### Crystals that contain yttrium: calculated bulk modulus and entropy at 298 K

We report the bulk modulus and entropy at 298 K of 13 crystals that contain yttrium. Every value results from a calculation with PBEsol in VASP.

```
crystal,structure,bulk modulus (GPa),entropy at 298 K (J/(K·mol of atoms))
Y3CuAu2,P-3m1,90.2,48.7
Y4Bi3As,Pm-3m,64.2,42.1
Y4AsP3,Pm-3m,89.1,29.0
YSn3,Cu3Au type,65.3,48.2
CsYTe2,R-3m,29.6,48.2
Y2ZnHg,Heusler,71.2,46.8
YScPt2Sb2,P-4m2,117.3,36.5
YPtSb,half-Heusler,110.5,38.5
YCuO2,P6_3/mmc,127.4,25.0
Y3MgTl2,P-3m1,60.0,44.2
YNi2,cubic Laves,132.5,33.5
YPbS2,P4/mmm,74.8,39.4
YCu5,P6/mmm,126.2,34.7
```

The highest entropy at 298 K belongs to Y3CuAu2 (48.7 J/(K·mol of atoms)) and the lowest entropy at 298 K to YCuO2 (25.0 J/(K·mol of atoms)). A higher bulk modulus mostly goes with a lower entropy at 298 K in this set. One exception is Y3CuAu2: its bulk modulus is higher than that of Y4Bi3As (90.2 GPa against 64.2 GPa), yet its entropy at 298 K is higher (48.7 J/(K·mol of atoms) against 42.1 J/(K·mol of atoms)). We find a further counterexample in YScPt2Sb2 and Y4AsP3. With 117.3 GPa, YScPt2Sb2 has the higher bulk modulus, while Y4AsP3 reaches 89.1 GPa. The entropy at 298 K of YScPt2Sb2, however, is higher, at 36.5 J/(K·mol of atoms) compared with 29.0 J/(K·mol of atoms) for Y4AsP3. With almost equal bulk modulus, 127.4 GPa for YCuO2 and 126.2 GPa for YCu5, the two crystals still differ clearly in entropy at 298 K: 25.0 J/(K·mol of atoms) against 34.7 J/(K·mol of atoms).